## Computed mean nearest-neighbour distance, minimum optical phonon frequency, maximum zone-centre phonon frequency without LO shift and formation energy for crystals of space group P-62m that contain boron

The 8 crystals of space group P-62m that contain boron in the table below were treated with PET-OMat-S in UPET, and their calculated mean nearest-neighbour distance, minimum optical phonon frequency, maximum zone-centre phonon frequency without LO shift and formation energy are listed.

```
crystal  mean nearest-neighbour distance (Å)  min. optical phonon at Γ (cm⁻¹)  max. phonon at Γ, no LO shift (cm⁻¹)  formation energy (eV/atom)
Ga6Si2B                                2.597                              -44                                301.14                       0.335
Zr6Sn2B                                2.794                               95                                462.27                      -0.474
NbCoB                                  2.283                              168                                525.02                      -0.522
NbMnB                                  2.291                              190                                545.18                      -0.571
Ti6Sn2B                                2.556                              112                                546.39                      -0.417
NbRuB                                  2.368                              156                                553.51                      -0.500
TiCrB                                  2.286                              183                                605.96                      -0.447
Ta6Si2B                                2.558                               70                                617.36                      -0.501
```

Zr6Sn2B shows the largest mean nearest-neighbour distance (2.794 Å) and NbCoB the smallest (2.283 Å). The minimum optical phonon frequency broadly decreases as the mean nearest-neighbour distance increases across the table. This tendency is not without exceptions. NbMnB has a larger mean nearest-neighbour distance than NbCoB (2.291 Å against 2.283 Å), yet its minimum optical phonon frequency is higher (190 cm⁻¹ against 168 cm⁻¹).

Where a phonon frequency appears as negative in the table, it corresponds to an imaginary frequency. Such modes imply that the structure, as given, is not stable.